# The net spin moment per atom and lattice parameter a of crystals of space group P4/mmm that contain cobalt, as calculated

For 7 crystals of space group P4/mmm that contain cobalt, the net spin moment per atom and lattice parameter a were calculated with LDA, using the unnamed plane-wave code, and are collected in the following table.

```
crystal   net moment per atom (μB)  a (Å)
FeCo2Ni                       1.47   3.44
Sc2AlCo                       0.00   3.12
Sc2GaCo                       0.00   3.12
Mn4Co3Pt                      2.04   2.82
Fe5Co4Pt                      2.01   2.71
CoNiPt4                       0.61   2.69
CoCuAg2                       0.40   2.66
```

The largest lattice parameter a in the table is found for FeCo2Ni (3.44 Å), and the smallest for CoCuAg2 (2.66 Å). No clear tendency is found when the net spin moment per atom is compared with the lattice parameter a in this set. Although their lattice parameters a are nearly the same, 2.71 Å for Fe5Co4Pt and 2.69 Å for CoNiPt4, the two differ clearly in net spin moment per atom: 2.01 μB for Fe5Co4Pt, 0.61 μB for CoNiPt4.